Below you will find 7 crystals that contain copper. Their Fermi velocity, elastic constant C13 and mean nearest-neighbour distance were computed with PBEsol in the unnamed code.

```
crystal           mean Fermi velocity (×10⁵ m/s)  C13 (GPa)  mean nearest-neighbour distance (Å)
Cu2PtRh (I-4m2)                            1.947      195.6                                 2.64
CoNiCuMo (I-4m2)                           2.862      195.1                                 2.50
CuPdO2 (R-3m)                              3.029      149.6                                 1.95
Cu2RhIr (P3m1)                             3.676      139.6                                 2.57
Cu2AgIr (P3m1)                             4.907      115.5                                 2.57
Al2CuAu (P3m1)                             8.564       93.6                                 2.60
GaCu2 (I4/mmm)                            10.620      124.3                                 2.53
```

Among these crystals, Cu2PtRh has the highest elastic constant C13 (195.6 GPa) and Al2CuAu the lowest (93.6 GPa). On the whole, a higher Fermi velocity goes with a lower elastic constant C13 in this table. Expect some exceptions. Compare GaCu2 with Cu2AgIr: GaCu2 has a higher Fermi velocity (10.620 ×10⁵ m/s versus 4.907 ×10⁵ m/s), and still its elastic constant C13 of 124.3 GPa is higher than the 115.5 GPa of Cu2AgIr.